# Crystals that contain silicon and their bulk modulus and mean nearest-neighbour distance

We look at the bulk modulus and mean nearest-neighbour distance of 6 crystals that contain silicon. The numbers are calculated, not measured. The method is vdW-DF-cx, and the program is SIESTA 5.4.2.

| crystal | bulk modulus (GPa) | mean nearest-neighbour distance (Å) |
|---|---|---|
| Mg2Si (antifluorite) | 58.63 | 2.767 |
| Si3Sn (P-4m2) | 70.88 | 2.456 |
| NiSi2 (fluorite) | 145.14 | 2.355 |
| SiC (P6_3mc) | 218.41 | 1.899 |
| SiC (wurtzite) | 219.74 | 1.897 |
| ZnSiN2 (P3m1) | 176.80 | 1.790 |

A higher bulk modulus usually means a smaller mean nearest-neighbour distance in this table. The link is a tendency, not an exact one. SiC (P6_3mc) and ZnSiN2 do not fit the tendency. SiC (P6_3mc) has a higher bulk modulus (218.41 GPa, against 176.80 GPa for ZnSiN2). Its mean nearest-neighbour distance is larger all the same (1.899 Å, against 1.790 Å). The largest mean nearest-neighbour distance in the table is that of Mg2Si. The smallest is that of ZnSiN2.